### Computed effective electron mass and transverse speed of sound for crystals of three elements

Calculations with PBE in VASP 6.6.1 supply the effective electron mass and transverse speed of sound of 14 crystals of three elements, which the following table sets side by side. The formula alone fixes the mean atomic mass, so this column is not a computed result.

| crystal | structure | electron mass (mₑ) | transverse speed of sound (km/s) | mean atomic mass (u) |
|---|---|---|---|---|
| AlBN2 | P-4m2 | 0.4 | 7.3 | 16.5 |
| Mg4ZnO5 | Immm | 0.3 | 5.0 | 24.3 |
| Ca3ZnO4 | Pm-3m | 0.2 | 4.3 | 31.2 |
| ScGaO3 | R32 | 0.4 | 4.0 | 32.5 |
| Mg4CdS5 | R3m | 0.3 | 2.7 | 37.0 |
| Zr3GeO8 | P2/m | 0.6 | 4.2 | 39.5 |
| LiTaO3 | R3c | 1.0 | 3.4 | 47.2 |
| NbCu3S4 | P-43m | 1.3 | 2.5 | 51.5 |
| BaSnO3 | cubic perovskite | 0.1 | 3.6 | 60.8 |
| Ga2AsP | P-4m2 | 0.1 | 3.2 | 61.3 |
| Al2InAs3 | P3m1 | 0.1 | 2.8 | 65.6 |
| CuAg3Br4 | P-43m | 0.2 | 1.1 | 88.3 |
| Cs3KSe6 | Cm | 0.5 | 1.2 | 91.2 |
| CsAu3O2 | P-3m1 | 1.4 | 0.5 | 126.0 |

Between CsAu3O2, at 0.5 km/s, and AlBN2, at 7.3 km/s, lie the transverse speeds of sound of all the other crystals. The table shows an opposing tendency: a higher mean atomic mass usually goes with a lower transverse speed of sound. With a mean atomic mass of 60.8 u, BaSnO3 outranks Mg4CdS5 at 37.0 u. Its transverse speed of sound, however, comes out higher: 3.6 km/s for BaSnO3 against 2.7 km/s for Mg4CdS5.